PET-OMAD-S calculations in UPET give the formation energy, volume per atom and density of the 10 crystals of space group Imm2 that contain arsenic listed here.

```
crystal,formation energy (eV/atom),volume per atom (Å³),density (g/cm³)
Al2GaAs2P,-0.4230,21.96,3.8
Al2InAs2P,-0.3780,23.61,4.1
Al3Sb2As,-0.2088,26.89,4.1
AlIn2Sb2As,-0.1283,30.40,5.2
Ga3Sb2As,-0.1751,26.45,5.5
In3Sb2As,-0.1081,32.35,5.7
In2BAs3,0.0228,22.48,5.7
GaIn2AsN2,-0.0244,17.51,6.4
In2AsP,-0.0302,21.48,6.5
InSb2AsTe4Se2,-0.0340,27.40,6.7
```

No clear link between volume per atom and formation energy appears in these data. The 5 crystals that contain antimony have a mean volume per atom of 28.70 Å³, the others one of 21.41 Å³. In3Sb2As has the largest volume per atom, 32.35 Å³, and GaIn2AsN2 the smallest, 17.51 Å³. The series Al3Sb2As 26.89 Å³, Ga3Sb2As 26.45 Å³, In3Sb2As 32.35 Å³ replaces one element by the next in its group, yet the volume per atom follows no single direction. Not all of these crystals need be makeable, and calculations of this kind cannot tell. Some exist only on paper.